**Calculated substitution energy and distance to the site's neighbours across silicon-doped crystals that contain germanium**

Calculations with PBE in GPAW supply the substitution energy and distance to the site's neighbours of 8 silicon-doped crystals that contain germanium, which the following table sets side by side.

| crystal | crystal structure | defect | substitution energy (eV) | mean distance to neighbours (Å) |
|---|---|---|---|---|
| CoGe | P2_13 | Si-doped, cell of 32 atoms | -0.6 | 2.6325 |
| Ge | P6_3/mmc | Si-doped, −2% biaxial strain in the (0001) plane, cell of 36 atoms | 0.1 | 2.4256 |
| Ge5Sn3 | R3 | Si-doped, cell of 32 atoms | 0.2 | 2.4890 |
| Ge2Sn | P3m1 | Si-doped, cell of 24 atoms | 0.2 | 2.6166 |
| GeSn | P3m1 | Si-doped, cell of 24 atoms | 0.3 | 2.5444 |
| YAl2Ge2 | P-3m1 | Si-doped, cell of 30 atoms | 0.1 | 2.5174 |
| BeGeAs2 | R3m | Si-doped, cell of 28 atoms | -0.1 | 2.4057 |
| NaGe3P3 | Pmc2_1 | Si-doped, cell of 28 atoms | 1.4 | 2.4362 |

We find no obvious pattern linking the substitution energy to the distance to the site's neighbours across the table. Between Si-doped BeGeAs2, at 2.4057 Å, and Si-doped CoGe, at 2.6325 Å, lie the distances to the site's neighbours of all the other crystals. Each defect is neutral, and its energy describes the exchange of atoms with the pure elements.